For 8 crystals of three elements, the table gives estimated Vickers hardness, mean nearest-neighbour distance and Debye temperature. Everything in it was computed with MACE-MPA-0 in MACE.

| crystal | structure | estimated Vickers hardness (GPa) | mean nearest-neighbour distance (Å) | elastic Debye temperature (K) |
|---|---|---|---|---|
| In2SbP | P3m1 | 3 | 2.6477 | 208.4 |
| In6As5P | Pm | 3 | 2.6454 | 222.1 |
| SiGe7Sn2 | Cm | 4 | 2.4846 | 271.2 |
| Al2InAs3 | P3m1 | 4 | 2.4983 | 286.9 |
| Ge3Sn3N8 | P-6 | 7 | 1.9083 | 398.5 |
| Al3As2P | I-4m2 | 6 | 2.4319 | 404.0 |
| Al3P2N | P3m1 | 6 | 2.1466 | 509.6 |
| Ge5SnN8 | R-3m | 19 | 1.9678 | 661.9 |

Of all the crystals listed, Ge5SnN8 has the highest Debye temperature and In2SbP the lowest Debye temperature: 661.9 K and 208.4 K, respectively. Going up in Debye temperature, the estimated Vickers hardness mostly goes up as well: a higher Debye temperature tends to come with a higher estimated Vickers hardness. A case that breaks the pattern is Al3P2N. Its Debye temperature is higher than that of Ge3Sn3N8 (509.6 K vs. 398.5 K), and still its estimated Vickers hardness is lower, 6 GPa against 7 GPa for Ge3Sn3N8.